Listed below are 11 crystals of space group Cm that contain nitrogen, each with its density, formation energy and maximum zone-centre phonon frequency without LO shift as calculated with PET-OMat-S in UPET.

| crystal | density (g/cm³) | formation energy (eV/atom) | max. phonon at Γ, no LO shift (cm⁻¹) |
|---|---|---|---|
| Al5GaP5N | 2.740 | -0.58 | 547.98 |
| Y3Sc2Al3N8 | 4.547 | -1.49 | 723.68 |
| In4As2PN | 5.443 | -0.05 | 462.88 |
| YSc2Ga3N6 | 5.626 | -0.92 | 651.66 |
| GaIn2As2N | 5.719 | -0.13 | 530.92 |
| AlGaIn2AsN3 | 5.795 | -0.21 | 624.87 |
| GaIn3N4 | 6.528 | -0.06 | 589.17 |
| CrMo7N8 | 8.756 | -0.49 | 612.29 |
| CrW2MoN4 | 12.228 | -0.40 | 639.61 |
| TiTa5C2N4 | 12.293 | -0.94 | 758.82 |
| Ta5NbN6 | 12.908 | -1.17 | 669.24 |

In general, a higher maximum zone-centre phonon frequency without LO shift goes with a lower formation energy, though not in every case. An exception appears with AlGaIn2AsN3 and Al5GaP5N. Although AlGaIn2AsN3 has the higher maximum zone-centre phonon frequency without LO shift (624.87 cm⁻¹ against 547.98 cm⁻¹), its formation energy of -0.21 eV/atom is higher than the -0.58 eV/atom of Al5GaP5N. At the top of the range in maximum zone-centre phonon frequency without LO shift stands TiTa5C2N4 with 758.82 cm⁻¹, while In4As2PN, with 462.88 cm⁻¹, sits at the bottom.

Whether every one of these crystals can be made is not something these calculations reveal, and some exist only on paper.